Summary of electron affinity, minimum direct gap and ionisation energy for films with (111) faces

Below are the electron affinity, minimum direct gap and ionisation energy of 12 films with (111) faces, as calculated using HSE06@PBE in GPAW 26.7.0. The crystal structures were relaxed beforehand with PBE.

| crystal | crystal structure | film | electron affinity (eV) | minimum direct gap (eV) | ionisation energy (eV) |
|---|---|---|---|---|---|
| Mg2Ge(111) | antifluorite | 14.8 Å | 2.635 | 1.250 | 3.492 |
| Li2O(111) | antifluorite | 8.0 Å | 0.917 | 4.298 | 5.215 |
| RbKS(111) | – | 9 Å, K at the surface | 1.277 | 2.926 | 4.032 |
| K2PdCl6(111) | Fm-3m | 11.5 Å | 5.335 | 2.551 | 7.873 |
| C(111) | diamond | 10.3 Å, H-capped | 0.683 | 3.454 | 4.137 |
| Si(111) | diamond | 12.6 Å, H-capped | 3.512 | 2.345 | 5.109 |
| PbF2(111) | fluorite | 10.4 Å | 2.262 | 5.736 | 7.897 |
| Li2Te(111) | antifluorite | 11.3 Å | 1.526 | 3.762 | 5.041 |
| CsRbS(111) | – | 9 Å, Cs at the surface | 0.839 | 2.625 | 3.194 |
| CdF2(111) | fluorite | 9.5 Å | 4.850 | 5.399 | 9.971 |
| BaF2(111) | fluorite | 10.8 Å | 0.959 | 8.045 | 8.998 |
| K2PtCl6(111) | Fm-3m | 11.5 Å | 4.481 | 3.354 | 7.836 |

For minimum direct gap, the extremes are BaF2(111) at 8.045 eV and Mg2Ge(111) at 1.250 eV, the former being the largest and the latter the smallest in the table. A higher ionisation energy tends to go with a larger minimum direct gap, although not in every case. Compare K2PdCl6(111) with C(111): ionisation energy 7.873 eV against 4.137 eV, minimum direct gap 2.551 eV against 3.454 eV. Here the higher ionisation energy comes with a smaller minimum direct gap, contrary to the tendency. Although the ionisation energy of K2PdCl6(111) (7.873 eV) is close to that of PbF2(111) (7.897 eV), their minimum direct gaps differ markedly: 2.551 eV against 5.736 eV.